Volume per atom and density for a set of crystals of two elements

This table summarises the volume per atom and density of 17 crystals of two elements. The values are not measured but were calculated with PBE in GPAW. The column of mean atomic mass is obtained from the formula of each crystal rather than from the calculations.

| crystal | volume per atom (Å³) | mean atomic mass (u) | density (g/cm³) |
|---|---|---|---|
| AlPb2 (I4/mmm) | 27.446 | 147 | 8.90 |
| Bi2Se3 (Pnma) | 30.288 | 131 | 7.18 |
| TaRu2 (cubic Laves) | 15.538 | 128 | 13.65 |
| HfTi (Cmmm) | 19.939 | 113 | 9.43 |
| TaAs2 (P6_222) | 17.024 | 110 | 10.76 |
| Al2W (Cmmm) | 15.319 | 79 | 8.59 |
| TaBe2 (cubic Laves) | 11.600 | 66 | 9.49 |
| Ti2Ru (antifluorite) | 18.110 | 66 | 6.02 |
| Fe5Co (P-3m1) | 11.064 | 56 | 8.46 |
| TiFe2 (P6_3/mmc) | 12.842 | 53 | 6.88 |
| MoSi2 (P6_222) | 13.568 | 51 | 6.21 |
| Si3Ge (R-3) | 19.292 | 39 | 3.38 |
| Al7Ga (Fm-3m) | 16.742 | 32 | 3.21 |
| TiO2 (P4_2/nmc) | 10.202 | 27 | 4.33 |
| ZrBe12 (I4/mmm) | 9.111 | 15 | 2.79 |
| Li9Si4 (P6_3/mmc) | 15.086 | 13 | 1.48 |
| B13C2 (R-3m) | 7.455 | 11 | 2.44 |

- The volume per atom ranges from 7.455 Å³ for B13C2 to 30.288 Å³ for Bi2Se3.
- In general, the volume per atom increases with the mean atomic mass, although the correspondence is not strict.
- TaBe2 departs from this trend. Its mean atomic mass is higher than that of Al7Ga (66 u against 32 u), yet its volume per atom is smaller (11.600 Å³ against 16.742 Å³).